Crystals that contain selenium: volume per atom, density and band gap

Calculated values of volume per atom, density and band gap for 12 crystals that contain selenium follow. Method: r2SCAN. Program: VASP 6.6.1. Mean atomic mass: from the formula, not computed.

```
crystal                volume per atom (Å³)  mean atomic mass (u)  density (g/cm³)  band gap (eV)
Hg5Te4Se (Imm2)                        34.3                   159              7.7           0.00
Cd4PbSe2S3 (I4mm)                      22.9                    91              6.6           0.00
Ag2HgSiTe3Se (Cm)                      30.1                   113              6.3           0.45
NaLiTa2Se6 (Cmmm)                      23.4                    87              6.2           0.00
CsCu4Se3 (P4/mmm)                      21.1                    78              6.1           0.00
AlAgTeSe (I2_12_12_1)                  27.6                    85              5.1           1.60
Cd4SeS3 (Cm)                           26.3                    78              4.9           1.39
AlAgSe2 (R3m)                          25.1                    73              4.8           0.00
AlCuSe2 (Pmn2_1)                       21.8                    62              4.7           0.25
Mg6Te5Se (Cmmm)                        25.4                    72              4.7           1.06
Zn2BeSe2S (Imm2)                       19.8                    55              4.6           2.65
Be3Cd3SeS5 (P3m1)                      20.1                    50              4.1           2.13
```

The mean band gap is 1.54 eV among the 4 crystals that contain sulfur and 0.42 eV among the others. A higher density mostly goes with a smaller band gap in this table. Ag2HgSiTe3Se runs against this: its density is higher than that of AlAgSe2 (6.3 g/cm³ against 4.8 g/cm³), yet its band gap is larger (0.45 eV against 0.00 eV).